Here are 8 crystals that contain sulfur with their bulk modulus and transverse speed of sound. These values come from PET-OMat-S calculations run in UPET.

```
crystal          structure  bulk modulus (GPa)  transverse speed of sound (km/s)
CdSnTeS                R3m                23.2                              1.30
ZnCd2Hg3Te3S3           Cm                40.6                              1.55
ZnSbS                 Pnma                31.3                              1.56
Cd6Te3SeS2              Cm                41.1                              1.64
Cd3SeS2              I-4m2                50.1                              1.86
ZnS            zinc blende                69.5                              2.89
NiS3                  Pmmm               110.7                              3.09
ScMn2S3               Immm                82.2                              3.32
```

In this set, ScMn2S3 has the highest transverse speed of sound, 3.32 km/s, and CdSnTeS the lowest, 1.30 km/s. Looking down the columns, crystals with a higher bulk modulus usually also show a higher transverse speed of sound.

ZnCd2Hg3Te3S3 and ZnSbS go against the trend. The bulk modulus is higher for ZnCd2Hg3Te3S3 (40.6 GPa versus 31.3 GPa), but the transverse speed of sound of ZnCd2Hg3Te3S3 (1.55 km/s) is lower than that of ZnSbS (1.56 km/s). The 4 crystals that contain cadmium have a mean transverse speed of sound of 1.59 km/s, and the rest have a mean of 2.71 km/s.